Calculated change in volume per atom and density of states near the Fermi level of point defects in crystals that contain tungsten

Below are the change in volume per atom and density of states near the Fermi level of 9 point defects in crystals that contain tungsten. All values were calculated with PBEsol in the unnamed code.

```
crystal,crystal structure,defect,change in volume (%),DOS within 0.4 eV of the Fermi level (states/eV per atom)
WMo5,P2/m,16.7% Ta,0.27,0.60
WSi2,I4/mmm,25% Cr,1.26,0.57
V3Al2WC2,P3m1,"Mo-doped, cell of 32 atoms",0.74,0.56
TaW2C,R-3m,"Al-doped, cell of 28 atoms",-0.79,0.51
TiAl2W3C2,P-3m1,25% O,-1.27,0.50
W,bcc,3.12% La,1.36,0.48
WN,WC type,25% F,6.90,0.44
WMoSi4C6,P3m1,"Bi-doped, cell of 48 atoms",2.38,0.34
Ta2W3Si8Ge2,Fmm2,25% Bi,2.59,0.26
```

Where the density of states near the Fermi level was higher, the change in volume per atom was usually smaller. One exception was WSi2 with 25% Cr: its density of states near the Fermi level was higher than that of TiAl2W3C2 with 25% O (0.57 states/eV per atom against 0.50 states/eV per atom), yet its change in volume per atom was larger (1.26 % against -1.27 %). Of all entries, the change in volume per atom was largest for WN with 25% F (6.90 %) and smallest for TiAl2W3C2 with 25% O (-1.27 %).